Log entry: maximum zone-centre phonon frequencies without LO shift of crystals that contain sulfur

Table of maximum zone-centre phonon frequencies without LO shift for 11 crystals that contain sulfur. The calculations were done in MACE with MACE-MPA-0+D3(BJ). For the mean atomic mass, the formula is all we need, so it isn't a result of the calculations.

```
crystal,structure,mean atomic mass (u),"max. phonon at Γ, no LO shift (cm⁻¹)"
Zr5SeS9,P3m1,54.9,316.7
ZrHfSO3,Pmm2,58.3,594.3
MgSnS2,I4mm,51.8,319.7
ZrHf2TiS8,C2/m,62.7,338.9
Zn2SO4,P2/c,32.4,1056.6
MgS,P6_3mc,28.2,413.5
SiS2,CdI2 type,30.7,490.3
MgS,zinc blende,28.2,322.7
Mo3Se2S4,Cm,63.8,451.6
InCdSbS,R3m,95.3,268.6
GaInS2,P-6m2,62.2,327.2
```

Zn2SO4 comes out with the highest maximum zone-centre phonon frequency without LO shift, 1056.6 cm⁻¹. The lowest maximum zone-centre phonon frequency without LO shift belongs to InCdSbS, at 268.6 cm⁻¹. Sorting by mean atomic mass leaves the maximum zone-centre phonon frequency without LO shift column without any clear trend.